The data set covers 8 crystals of space group R3m that contain sulfur. For each of them the elastic constant C33, minimum direct gap, Poisson's ratio and lattice parameter a were calculated in CP2K 2026.2 with LDA, and the results are listed in the table.

```
crystal    C33 (GPa)  minimum direct gap (eV)  Poisson's ratio  a (Å)
GaInS2            40                     0.82           0.2594   3.67
MoSeS             55                     1.73           0.2233   3.20
CdPbSeS          124                     1.18           0.3502   3.95
Al4TeSe2S         33                     1.33           0.2443   3.74
Sb2Te2S           63                     0.28           0.2515   4.15
ScBiTe2S          73                     0.50           0.2481   4.02
Ga4TeSe2S         32                     0.55           0.2385   3.77
Zn2TeS           125                     0.22           0.3030   4.01
```

Across the table, crystals with a higher elastic constant C33 tend to have a higher Poisson's ratio as well, although the trend is not strict. Set against Al4TeSe2S, MoSeS breaks the pattern: with 55 GPa its elastic constant C33 is higher than the 33 GPa of Al4TeSe2S, but with 0.2233 its Poisson's ratio is lower than the 0.2443 of Al4TeSe2S. The crystals ScBiTe2S and GaInS2 likewise depart from the tendency. Although ScBiTe2S has the higher elastic constant C33 of the two, 73 GPa against 40 GPa for GaInS2, it shows the lower Poisson's ratio, 0.2481 against 0.2594.